Summary of net spin moment per atom and density of states near the Fermi level for crystals that contain titanium

We calculated the net spin moment per atom and density of states near the Fermi level of 12 crystals that contain titanium with LDA (VWN), using FLEUR, and the results are given below. All structures had first been relaxed with PBEsol.

```json
[
  {"crystal": "TiCo4Mo", "structure": "F-43m", "net moment per atom (μB)": 0.000, "DOS within 0.2 eV of the Fermi level (states/eV per atom)": 1.74},
  {"crystal": "TiAg3", "structure": "Cu3Au type", "net moment per atom (μB)": 0.466, "DOS within 0.2 eV of the Fermi level (states/eV per atom)": 1.47},
  {"crystal": "Ti2VPt", "structure": "Heusler", "net moment per atom (μB)": 0.000, "DOS within 0.2 eV of the Fermi level (states/eV per atom)": 1.11},
  {"crystal": "TiPt2", "structure": "Cmmm", "net moment per atom (μB)": 0.000, "DOS within 0.2 eV of the Fermi level (states/eV per atom)": 1.08},
  {"crystal": "TiVCN", "structure": "P3m1", "net moment per atom (μB)": 0.000, "DOS within 0.2 eV of the Fermi level (states/eV per atom)": 0.96},
  {"crystal": "TiAlCoRh", "structure": "Pmmm", "net moment per atom (μB)": 0.061, "DOS within 0.2 eV of the Fermi level (states/eV per atom)": 0.84},
  {"crystal": "TiCoGe", "structure": "P-62m", "net moment per atom (μB)": 0.000, "DOS within 0.2 eV of the Fermi level (states/eV per atom)": 0.83},
  {"crystal": "TiFe2BiO6", "structure": "R3", "net moment per atom (μB)": 0.016, "DOS within 0.2 eV of the Fermi level (states/eV per atom)": 0.82},
  {"crystal": "Cs2TiInH6", "structure": "Fm-3m", "net moment per atom (μB)": 0.100, "DOS within 0.2 eV of the Fermi level (states/eV per atom)": 0.63},
  {"crystal": "TiCr2MoN4", "structure": "P2/m", "net moment per atom (μB)": 0.479, "DOS within 0.2 eV of the Fermi level (states/eV per atom)": 0.57},
  {"crystal": "ZrTiCr2N4", "structure": "P2/m", "net moment per atom (μB)": 0.503, "DOS within 0.2 eV of the Fermi level (states/eV per atom)": 0.31},
  {"crystal": "HfTiCr2N4", "structure": "P2/m", "net moment per atom (μB)": 0.506, "DOS within 0.2 eV of the Fermi level (states/eV per atom)": 0.30}
]
```

Averaged over the 3 crystals that contain chromium, the net spin moment per atom was 0.496 μB, compared with 0.071 μB for the others. Where the net spin moment per atom was larger, the density of states near the Fermi level was usually lower. TiAg3 and TiCoGe went against this. TiAg3 had the larger net spin moment per atom, 0.466 μB against 0.000 μB, but its density of states near the Fermi level, 1.47 states/eV per atom, was higher than the 0.83 states/eV per atom of TiCoGe.